For 13 crystals that contain platinum, the table reports the transverse speed of sound and shear modulus. All entries come from EAM calculations that we run in LAMMPS.

\begin{tabular}{lrrr}
\hline
crystal & structure & transverse speed of sound (km/s) & shear modulus (GPa) \\
\hline
CoPt & R-3m & 2.03 & 67 \\
AlPt3 & Cu3Au type & 1.90 & 61 \\
FePd6Pt & Cmcm & 2.16 & 60 \\
CoNi4Cu2Pt & P3m1 & 2.32 & 59 \\
Fe2PdPt & C2/m & 2.00 & 53 \\
Fe2Ni6Pd3Pt & Pmm2 & 2.17 & 51 \\
FeCoNiPt & P2/m & 1.93 & 49 \\
Al12Cu3Pt & Im-3m & 2.97 & 42 \\
AgAuPt & C2/c & 1.52 & 41 \\
TaCuAgPt & Pmmm & 1.61 & 38 \\
NiCu5AgPt & Pmm2 & 1.82 & 37 \\
Ag2Au2Pt & P2/m & 1.49 & 37 \\
TiAu3Pt5 & Imm2 & 1.35 & 34 \\
\hline
\end{tabular}

The shear modulus and the transverse speed of sound follow a common trend: where the shear modulus is higher, the transverse speed of sound is usually higher too. AlPt3 and Al12Cu3Pt illustrate a departure: the shear modulus is 61 GPa for AlPt3 and 42 GPa for Al12Cu3Pt, but the transverse speed of sound of AlPt3 (1.90 km/s) is lower than that of Al12Cu3Pt (2.97 km/s). We split the table into the 3 crystals that contain gold and the others. Their mean transverse speed of sound is 1.45 km/s and 2.09 km/s, respectively. The transverse speed of sound ranges from 1.35 km/s for TiAu3Pt5 to 2.97 km/s for Al12Cu3Pt.